Calculated formation energy and mean nearest-neighbour distance of crystals of space group R3m

For 10 crystals of space group R3m, the formation energy and mean nearest-neighbour distance were calculated with LDA, using CP2K 2026.2, and are collected in the following table. No calculation was needed for the mean atomic mass, since it follows from the formula.

\begin{tabular}{lrrr}
\hline
crystal & mean atomic mass (u) & formation energy (eV/atom) & mean nearest-neighbour distance (Å) \\
\hline
Al2InBAs4 & 59.91 & -0.0956 & 2.321 \\
Al2In2As3N & 65.30 & -0.2260 & 2.336 \\
In2PN & 68.66 & -0.0299 & 2.255 \\
In5As2P2N & 79.99 & -0.0789 & 2.436 \\
InSb3Se3S3 & 81.32 & -0.3395 & 2.722 \\
In2NiCu2Ag3 & 92.38 & 0.0168 & 2.589 \\
InSe & 96.90 & -0.4960 & 2.629 \\
Cd2SnPb2Se5 & 115.28 & -0.4564 & 2.875 \\
GeSnSb2Te5 & 119.21 & -0.1173 & 2.954 \\
Hg5Se4S & 135.09 & -0.2109 & 2.600 \\
\hline
\end{tabular}

- The mean nearest-neighbour distance is largest for GeSnSb2Te5 (2.954 Å) and smallest for In2PN (2.255 Å).
- Where the mean atomic mass is higher, the mean nearest-neighbour distance is mostly larger too.
- An exception is seen with Hg5Se4S and InSb3Se3S3: Hg5Se4S has the higher mean atomic mass (135.09 u against 81.32 u), yet its mean nearest-neighbour distance (2.600 Å) is smaller than that of InSb3Se3S3 (2.722 Å).